## Calculated mean nearest-neighbour distance, density of states near the Fermi level, net spin moment per atom and work function of films with (010) faces

The values in this table come from PBE calculations in Quantum ESPRESSO 7.5 and cover the mean nearest-neighbour distance, density of states near the Fermi level, net spin moment per atom and work function of 6 films with (010) faces.

| crystal | crystal structure | film | mean nearest-neighbour distance (Å) | DOS within 0.2 eV of the Fermi level (states/eV per atom) | net moment per atom (μB) | work function (eV) |
|---|---|---|---|---|---|---|
| TiRuO4(010) | Cmmm | 6.7 Å | 1.892 | 0.5 | 0.304 | 5.8 |
| CoNiPt(010) | Imm2 | 9.1 Å | 2.522 | 1.3 | 1.026 | 4.9 |
| FeCo(010) | P2_1/m | 4.0 Å | 2.352 | 0.9 | 2.312 | 4.8 |
| Cr2AsP(010) | – | 7 Å, P at the surface | 2.384 | 0.7 | 1.277 | 4.6 |
| Ti2Fe3Co5(010) | – | 10 Å, Ti at the surface | 2.428 | 1.0 | 1.329 | 4.3 |
| FeCoB(010) | Ima2 | 10.1 Å | 2.045 | 0.8 | 1.111 | 3.8 |

TiRuO4(010) marks the lower end of the mean nearest-neighbour distance values with 1.892 Å, and CoNiPt(010) the upper end with 2.522 Å. Crystals with a higher density of states near the Fermi level mostly have a larger mean nearest-neighbour distance as well. FeCo(010) departs from this tendency: its density of states near the Fermi level is higher than that of Cr2AsP(010) (0.9 states/eV per atom against 0.7 states/eV per atom), yet its mean nearest-neighbour distance is smaller (2.352 Å against 2.384 Å).